Listed below are 11 films that contain silicon with their electron affinity, band gap and ionisation energy. All values were calculated with LDA, using GPAW 26.7.0. Crystal structures were relaxed with PBEsol before these calculations.

```json
[
  {"crystal": "TiSiC2(11-20)", "crystal structure": "P3m1", "film": "8.1 Å", "electron affinity (eV)": 3.671, "band gap (eV)": 0.9, "ionisation energy (eV)": 4.590},
  {"crystal": "Mg5Si5Bi2As8(11-20)", "crystal structure": "–", "film": "10 Å, Bi at the surface", "electron affinity (eV)": 4.398, "band gap (eV)": 0.2, "ionisation energy (eV)": 4.638},
  {"crystal": "Si3GeSn2(100)", "crystal structure": "Imm2", "film": "6.2 Å, H-capped", "electron affinity (eV)": 3.763, "band gap (eV)": 1.0, "ionisation energy (eV)": 4.737},
  {"crystal": "SiGePbC(11-20)", "crystal structure": "R3m", "film": "3.8 Å", "electron affinity (eV)": 4.136, "band gap (eV)": 0.8, "ionisation energy (eV)": 4.927},
  {"crystal": "SiC(110)", "crystal structure": "zinc blende", "film": "9.3 Å, H-capped", "electron affinity (eV)": 3.306, "band gap (eV)": 2.0, "ionisation energy (eV)": 5.262},
  {"crystal": "Si3SnC4(11-20)", "crystal structure": "P3m1", "film": "6.4 Å", "electron affinity (eV)": 4.684, "band gap (eV)": 0.7, "ionisation energy (eV)": 5.372},
  {"crystal": "ZrSiSeO3(110)", "crystal structure": "–", "film": "9 Å, Se at the surface", "electron affinity (eV)": 4.407, "band gap (eV)": 1.2, "ionisation energy (eV)": 5.581},
  {"crystal": "Si2GeN4(010)", "crystal structure": "P2_1/m", "film": "7.4 Å", "electron affinity (eV)": 4.986, "band gap (eV)": 1.0, "ionisation energy (eV)": 5.940},
  {"crystal": "SiGeN2O(010)", "crystal structure": "Cc", "film": "5.6 Å", "electron affinity (eV)": 4.301, "band gap (eV)": 2.2, "ionisation energy (eV)": 6.464},
  {"crystal": "ZnSiO3(001)", "crystal structure": "C2/m", "film": "11.0 Å", "electron affinity (eV)": 5.149, "band gap (eV)": 2.9, "ionisation energy (eV)": 8.005},
  {"crystal": "SiO2(001)", "crystal structure": "P4_32_12", "film": "8.8 Å", "electron affinity (eV)": 4.726, "band gap (eV)": 3.6, "ionisation energy (eV)": 8.332}
]
```

A higher ionisation energy tends to go with a larger electron affinity, though not in every case. Not every pair follows the tendency. SiC(110) has a higher ionisation energy than Mg5Si5Bi2As8(11-20) (5.262 eV and 4.638 eV), but its electron affinity is smaller (3.306 eV and 4.398 eV). The smallest electron affinity is that of SiC(110), 3.306 eV. The largest is that of ZnSiO3(001), 5.149 eV. Among the crystals, the 4 that contain carbon average 3.949 eV in electron affinity. The others average 4.533 eV.